Table: electron affinity, band gap and ionisation energy of films with (0001) faces

Using GPAW 26.7.0 with local orbitals at the PBE level, we calculated the electron affinity, band gap and ionisation energy of 6 films with (0001) faces. The values are listed below. The crystal structures had been relaxed with PBEsol before these calculations were carried out.

```
crystal	crystal structure	film	electron affinity (eV)	band gap (eV)	ionisation energy (eV)
TiZnO3(0001)	R-3	9.2 Å	3.35	3.1	6.5
Ge3N4(0001)	P6_3/m	4.6 Å	5.49	0.5	6.0
In2O3(0001)	R-3c	4.8 Å	4.40	1.3	5.7
CaZn2Sb2(0001)	–	8 Å, Zn at the surface	4.77	0.3	5.1
CaCd2Sb2(0001)	–	8 Å, Cd at the surface	3.38	0.8	4.1
CaMg2Sb2(0001)	–	8 Å, Mg at the surface	2.56	1.5	4.0
```

On the whole, the band gap is smaller where the electron affinity is larger. The trend does not hold everywhere. Compare TiZnO3(0001) and CaMg2Sb2(0001), with an electron affinity of 3.35 eV and 2.56 eV respectively. Although TiZnO3(0001) has the larger electron affinity, its band gap of 3.1 eV is larger than the 1.5 eV found for CaMg2Sb2(0001).